Results for crystals of three elements: density, volume per atom and formation energy

For 10 crystals of three elements, we calculated density, volume per atom and formation energy with PBE as implemented in SIESTA, and the results are collected below.

```
crystal	density (g/cm³)	volume per atom (Å³)	formation energy (eV/atom)
TiW2N3 (P-6m2)	12.44	10.177	-0.92
TaWO4 (Cmmm)	10.20	11.633	-2.23
Ta2Nb3C5 (P-6m2)	9.97	11.665	-0.24
NiCuRu2 (R-3m)	10.50	12.827	0.23
TiCoSi4 (Amm2)	4.59	13.219	-0.27
CuBiO2 (P4mm)	8.64	14.629	-0.70
NiPt3Si4 (Pmc2_1)	10.67	14.706	-0.58
Li2Sn2O5 (Ccc2)	3.86	15.820	-1.63
Ti2PBr (P-6m2)	4.98	17.232	-0.90
GaSb3As4 (R3m)	4.41	34.550	0.04
```

For most of these crystals, a higher density goes along with a smaller volume per atom. The tendency does not hold for NiPt3Si4 and Ta2Nb3C5. The density is 10.67 g/cm³ for NiPt3Si4 and 9.97 g/cm³ for Ta2Nb3C5, while the volume per atom is 14.706 Å³ and 11.665 Å³ respectively, so the volume per atom of NiPt3Si4 is larger. Why is NiPt3Si4 denser than Ta2Nb3C5 when its volume per atom is larger? Its atoms are heavier on average (94.5 u against 70.1 u), and that explains it. At one end of the volume per atom range we find GaSb3As4 with 34.550 Å³, and at the other end TiW2N3 with 10.177 Å³. Keep in mind that volumes from PBE tend to be slightly larger than measured ones, which makes the densities slightly too low.